Results for crystals that contain carbon: phonon-limited resistivity at 300 K, electron mean free path at 300 K and density of states near the Fermi level

Below are 14 crystals that contain carbon. Their phonon-limited resistivity at 300 K, electron mean free path at 300 K and density of states near the Fermi level come from PBEsol calculations run in the unnamed code. Unlike the other columns, the mean atomic mass comes from the formula, not from the calculations. A calculation of this type cannot show that a crystal can be made. Several of the crystals here are so far only on paper.

```
crystal   structure  mean atomic mass (u)  resistivity from phonons at 300 K (μΩ cm)  electron mean free path at 300 K (nm)  DOS within 0.2 eV of the Fermi level (states/eV per atom)
Ti2CN          Pmmn                  30.4                                       13.0                                    8.2                                                      0.286
Ti4CN3         Cmmm                  30.7                                       14.3                                    5.9                                                      0.361
TiNbC2     I4_1/amd                  41.2                                       16.8                                    7.2                                                      0.286
Ti2TaC3        Immm                  52.1                                       14.2                                    8.1                                                      0.271
TaMo2CN2      P-6m2                  68.8                                       14.8                                   10.0                                                      0.303
ZrTaC2     I4_1/amd                  74.0                                       18.0                                    6.2                                                      0.274
HfTiC          Cmmm                  79.5                                       24.7                                    5.6                                                      0.588
Hf2NbC2N       P3m1                  81.3                                       40.8                                    3.7                                                      0.268
ZrHf2CN2       Imm2                  81.4                                       11.6                                    8.4                                                      0.265
HfTaNbC3       Imm2                  81.4                                       17.6                                    5.8                                                      0.294
ZrTa3C4        Cmmm                  85.3                                       17.5                                    5.6                                                      0.297
HfTaVC2         R3m                  86.9                                       51.0                                    6.9                                                      0.401
WMoC            R3m                  97.3                                       12.1                                    7.1                                                      0.483
TaW2C3        P-6m2                  97.4                                       24.0                                    6.4                                                      0.349
```

In most cases a crystal whose electron mean free path at 300 K is longer than another's has a phonon-limited resistivity at 300 K that is lower. Compare HfTaVC2 and ZrTa3C4: the electron mean free path at 300 K is 6.9 nm for HfTaVC2 and 5.6 nm for ZrTa3C4, while the phonon-limited resistivity at 300 K is 51.0 μΩ cm and 17.5 μΩ cm. So here the longer electron mean free path at 300 K goes with the higher phonon-limited resistivity at 300 K.